Crystals that contain aluminium: c-axis phonon-limited resistivity at 300 K, mean nearest-neighbour distance and electron–phonon coupling constant

Here we report the c-axis phonon-limited resistivity at 300 K, mean nearest-neighbour distance and electron–phonon coupling constant for 13 crystals that contain aluminium, all calculated with PBEsol using the unnamed plane-wave code.

```json
[
  {"crystal": "AlNi", "structure": "WC type", "c-axis phonon-limited resistivity at 300 K (μΩ cm)": 3, "mean nearest-neighbour distance (Å)": 2.4608, "electron–phonon coupling λ": 0.17},
  {"crystal": "SrAlSi", "structure": "P-6m2", "c-axis phonon-limited resistivity at 300 K (μΩ cm)": 105, "mean nearest-neighbour distance (Å)": 2.7570, "electron–phonon coupling λ": 0.79},
  {"crystal": "HfAl2W3C2", "structure": "P3m1", "c-axis phonon-limited resistivity at 300 K (μΩ cm)": 462, "mean nearest-neighbour distance (Å)": 2.2883, "electron–phonon coupling λ": 0.38},
  {"crystal": "TaAl3", "structure": "P4/mmm", "c-axis phonon-limited resistivity at 300 K (μΩ cm)": 19, "mean nearest-neighbour distance (Å)": 2.7812, "electron–phonon coupling λ": 0.39},
  {"crystal": "ZrTa3Al2C2", "structure": "P3m1", "c-axis phonon-limited resistivity at 300 K (μΩ cm)": 62, "mean nearest-neighbour distance (Å)": 2.3504, "electron–phonon coupling λ": 0.30},
  {"crystal": "Al6Ag", "structure": "R-3", "c-axis phonon-limited resistivity at 300 K (μΩ cm)": 7, "mean nearest-neighbour distance (Å)": 2.8234, "electron–phonon coupling λ": 0.48},
  {"crystal": "TaAl2Rh", "structure": "P4/mmm", "c-axis phonon-limited resistivity at 300 K (μΩ cm)": 28, "mean nearest-neighbour distance (Å)": 2.7503, "electron–phonon coupling λ": 0.43},
  {"crystal": "AlNiAg", "structure": "I4mm", "c-axis phonon-limited resistivity at 300 K (μΩ cm)": 9, "mean nearest-neighbour distance (Å)": 2.5054, "electron–phonon coupling λ": 0.27},
  {"crystal": "Al3NiRh2", "structure": "P4/mmm", "c-axis phonon-limited resistivity at 300 K (μΩ cm)": 12, "mean nearest-neighbour distance (Å)": 2.5334, "electron–phonon coupling λ": 0.31},
  {"crystal": "LaAl2Ge2", "structure": "P-3m1", "c-axis phonon-limited resistivity at 300 K (μΩ cm)": 87, "mean nearest-neighbour distance (Å)": 2.6624, "electron–phonon coupling λ": 0.34},
  {"crystal": "AlCu3", "structure": "P4/mmm", "c-axis phonon-limited resistivity at 300 K (μΩ cm)": 4, "mean nearest-neighbour distance (Å)": 2.5497, "electron–phonon coupling λ": 0.27},
  {"crystal": "Al5Mo", "structure": "R-3c", "c-axis phonon-limited resistivity at 300 K (μΩ cm)": 20, "mean nearest-neighbour distance (Å)": 2.7099, "electron–phonon coupling λ": 0.30},
  {"crystal": "Al3Co2Ru", "structure": "P4/mmm", "c-axis phonon-limited resistivity at 300 K (μΩ cm)": 7, "mean nearest-neighbour distance (Å)": 2.4832, "electron–phonon coupling λ": 0.15}
]
```

The data show a tendency for the mean nearest-neighbour distance to follow the electron–phonon coupling constant, so crystals with a larger electron–phonon coupling constant mostly show a larger mean nearest-neighbour distance. Compare HfAl2W3C2 with AlCu3: HfAl2W3C2 has a larger electron–phonon coupling constant (0.38 against 0.27), and still its mean nearest-neighbour distance is smaller (2.2883 Å against 2.5497 Å). The table's largest electron–phonon coupling constant belongs to SrAlSi (0.79), its smallest to Al3Co2Ru (0.15).